**Results for films with (11-20) faces: work function and density of states near the Fermi level**

The following table holds calculated work function and density of states near the Fermi level for 11 films with (11-20) faces. The calculations used PBE and were run in CP2K. The crystal structures had been relaxed beforehand with PBEsol.

| crystal | crystal structure | film | work function (eV) | DOS within 0.2 eV of the Fermi level (states/eV per atom) |
|---|---|---|---|---|
| PdPtSnSb(11-20) | P3m1 | 4.1 Å | 4.5 | 0.3 |
| GeSn3C2(11-20) | P3m1 | 5.7 Å | 4.3 | 0.3 |
| TiTaCN(11-20) | R3m | 9.2 Å | 3.6 | 0.3 |
| Si3C(11-20) | R3m | 4.9 Å | 5.0 | 0.4 |
| TiNbCN(11-20) | R3m | 9.2 Å | 3.6 | 0.4 |
| WMoN2(11-20) | P-6m2 | 8.5 Å | 4.4 | 0.5 |
| TiNbAlC(11-20) | P-6m2 | 6.1 Å | 3.4 | 0.7 |
| Re(11-20) | hcp | 9.6 Å | 4.5 | 0.7 |
| AlNiCu(11-20) | P3m1 | 6.6 Å | 4.5 | 0.8 |
| HfVN2(11-20) | P-6m2 | 4.4 Å | 3.5 | 0.8 |
| LaNi2Si(11-20) | R-3m | 4.0 Å | 3.6 | 1.0 |

The work function does not follow the density of states near the Fermi level in any recognisable way within this table. Taking the 3 crystals that contain titanium as a group, their mean work function is 3.5 eV, against 4.3 eV for all others.